This table contains 6 crystals of space group P-6m2. Their Debye temperature, Young's modulus and minimum optical phonon frequency were computed in UPET 0.3.1 with PET-OMat-S.

```
crystal      elastic Debye temperature (K)  Young's modulus (GPa)  min. optical phonon at Γ (cm⁻¹)
DyFeCo4                             353.41                  154.2                            77.41
TiNi6Si3Ge3                         459.95                  191.1                           -91.58
Ta2W3N5                             473.71                  393.6                            51.41
Ta5MoN6                             574.36                  512.5                            62.60
HfTi3AlN3                           626.92                  312.4                            49.45
TiNb2CN2                            724.63                  410.0                           144.86
```

- Where the Debye temperature is higher, the Young's modulus is mostly higher too.
- An exception is found in HfTi3AlN3 and Ta2W3N5: the Debye temperature of HfTi3AlN3 is higher (626.92 K against 473.71 K), yet its Young's modulus is lower (312.4 GPa against 393.6 GPa).
- Of all entries, TiNb2CN2 has the highest Debye temperature, at 724.63 K, while DyFeCo4 has the lowest, at 353.41 K.

Negative values in the phonon table denote imaginary frequencies, which indicate that the structure is not stable in this form.